### Minimum optical phonon frequency, mean nearest-neighbour distance and formation energy of crystals that contain nitrogen

Calculated minimum optical phonon frequency, mean nearest-neighbour distance and formation energy for 12 crystals that contain nitrogen. Method: PET-MAD-S 1.6. Code: UPET 0.3.1. The mean atomic mass column comes from the formula, not from the calculations.

| crystal | structure | min. optical phonon at Γ (cm⁻¹) | mean nearest-neighbour distance (Å) | mean atomic mass (u) | formation energy (eV/atom) |
|---|---|---|---|---|---|
| Sc2Al3BN6 | Cm | −382 | 1.8186 | 22 | −1.413 |
| AlInBN3 | P3m1 | 53 | 1.7642 | 32 | −0.505 |
| Sc5InN6 | Cm | 132 | 2.1408 | 35 | −1.755 |
| Ti2NbVN4 | C2/m | −238 | 2.0850 | 37 | −1.585 |
| AlGa3In2N6 | P31m | 124 | 1.9502 | 46 | −0.614 |
| AlGaIn2N4 | Cm | 109 | 1.9654 | 48 | −0.543 |
| YAlIn2N4 | P3m1 | 60 | 2.0674 | 50 | −0.782 |
| Y6ScInN8 | P2/m | 91 | 2.3911 | 50 | −1.762 |
| TiTa2Nb3N6 | P3m1 | 74 | 2.2068 | 64 | −1.448 |
| WMo3N4 | P6_3mc | −187 | 2.1603 | 66 | −0.486 |
| Ba2Hf2N3Cl3 | P-4m2 | −106 | 2.4426 | 78 | −1.653 |
| ZrHf3N4 | R-3m | 90 | 2.2580 | 85 | −1.931 |

The minimum optical phonon frequency of Sc5InN6 is the highest here, 132 cm⁻¹. That of Sc2Al3BN6 is the lowest, −382 cm⁻¹. In this table, minimum optical phonon frequency does not track formation energy in any visible way. Of these crystals, 6 contain indium. Their minimum optical phonon frequencies average 95 cm⁻¹, against −125 cm⁻¹ for the others. The table lists some phonon frequencies as negative. These are imaginary frequencies. They show that this form of the structure is not stable.